Calculated density, volume per atom and formation energy of crystals of four elements

This table contains 7 crystals of four elements together with their density, volume per atom and formation energy. None of the values were taken from elsewhere, since I calculated all of them with PBE in CP2K 2026.2. I should point out that these calculations cannot tell whether every one of these crystals can be made. Some of them exist only on paper.

| crystal | structure | density (g/cm³) | volume per atom (Å³) | formation energy (eV/atom) |
|---|---|---|---|---|
| ZrHfMo4N6 | P3m1 | 9.533 | 10.706 | −0.76 |
| Co2Ni2SiGe | Pm | 8.184 | 11.362 | −0.30 |
| Zr2HfCN2 | I4mm | 8.983 | 12.354 | −1.61 |
| Hf2Ti3Nb3Si8 | Pmm2 | 6.530 | 15.956 | −0.43 |
| WSi2GeO8 | P3 | 3.312 | 18.410 | −1.91 |
| LuAlGa2S6 | R3 | 4.460 | 19.875 | −1.02 |
| Zn8TeSe3S4 | P3m1 | 4.645 | 22.695 | −0.74 |

Crystals with a higher density mostly have a smaller volume per atom, though this is a tendency and not a strict rule. An example that breaks the pattern is Zn8TeSe3S4 compared with WSi2GeO8. Its density (4.645 g/cm³) is higher than that of WSi2GeO8 (3.312 g/cm³), and still its volume per atom (22.695 Å³) is larger than the 18.410 Å³ of WSi2GeO8.

At first it seemed odd to me that Zn8TeSe3S4 is denser than WSi2GeO8 while having the larger volume per atom. The explanation is that the atoms in Zn8TeSe3S4 weigh 63.5 u on average, against 36.7 u for WSi2GeO8, and density is mean atomic mass divided by volume per atom. I found the largest volume per atom for Zn8TeSe3S4, at 22.695 Å³, while the smallest belongs to ZrHfMo4N6, at 10.706 Å³. The 3 crystals that contain hafnium have a mean volume per atom of 13.005 Å³, while the others have a mean of 18.085 Å³.